The volume per atom and density given below for 12 crystals that contain boron were obtained from r2SCAN calculations performed with VASP 6.6.1. We note that the mean atomic mass follows from the composition and was not computed.

| crystal | volume per atom (Å³) | density (g/cm³) | mean atomic mass (u) |
|---|---|---|---|
| GaBPN (Pmn2_1) | 11.712 | 4.45 | 31.38 |
| Y2HfB6 (R-3m) | 11.319 | 6.86 | 46.80 |
| GaIn2B3Sb6 (P3m1) | 25.023 | 5.87 | 88.53 |
| AlBPN (Cm) | 12.019 | 2.86 | 20.69 |
| YAlBN3 (P3m1) | 11.248 | 4.15 | 28.12 |
| TiB2 (P6/mmm) | 8.535 | 4.51 | 23.16 |
| AlBAs2 (Pmn2_1) | 17.975 | 4.33 | 46.91 |
| B2BiAs (P-4m2) | 16.899 | 7.51 | 76.38 |
| Ga5BSb2N4 (P3m1) | 15.404 | 5.92 | 54.91 |
| La3Ru8B6 (Fmmm) | 14.047 | 8.97 | 75.89 |
| SrSnB2O6 (R-3) | 11.966 | 4.50 | 32.39 |
| Ru7B3 (P6_3mc) | 11.376 | 10.80 | 73.99 |

In most cases, a crystal whose volume per atom is larger also has a mean atomic mass that is higher. AlBPN and Y2HfB6 provide a counterexample. The volume per atom of AlBPN is larger (12.019 Å³ against 11.319 Å³), but the mean atomic mass of AlBPN is lower (20.69 u against 46.80 u).